For 9 films that contain boron, the table gives the density of states near the Fermi level and work function. These are calculated values, obtained with rev-vdW-DF2 in CP2K. The structures used here come from an earlier relaxation with PBEsol.

| crystal | crystal structure | film | DOS within 0.2 eV of the Fermi level (states/eV per atom) | work function (eV) |
|---|---|---|---|---|
| YNi2B2C(100) | I4/mmm | 5.3 Å | 0.52 | 4.331 |
| AlB2(11-20) | P6/mmm | 6.0 Å | 0.23 | 5.036 |
| Mg2Hf3B10(11-20) | – | 8 Å, Mg at the surface | 0.24 | 4.685 |
| ScTaB2(100) | Pmn2_1 | 9.4 Å | 0.54 | 3.816 |
| Sc2Hf3B10(11-20) | – | 8 Å, Sc at the surface | 0.39 | 3.967 |
| HfB2(11-20) | – | 8 Å, Hf at the surface | 0.44 | 4.654 |
| Lu2Hf3B10(11-20) | – | 8 Å, Lu at the surface | 0.34 | 3.450 |
| TaB2(11-20) | P6/mmm | 7.7 Å | 0.24 | 5.044 |
| Ti2BC(100) | P2_1/m | 4.4 Å | 0.54 | 3.475 |

Crystals with a higher density of states near the Fermi level mostly have a smaller work function, though the trend is not strict. Compare YNi2B2C(100) and Lu2Hf3B10(11-20). The density of states near the Fermi level is higher for YNi2B2C(100) (0.52 states/eV per atom against 0.34 states/eV per atom), but the work function of YNi2B2C(100) is larger (4.331 eV against 3.450 eV), contrary to the trend.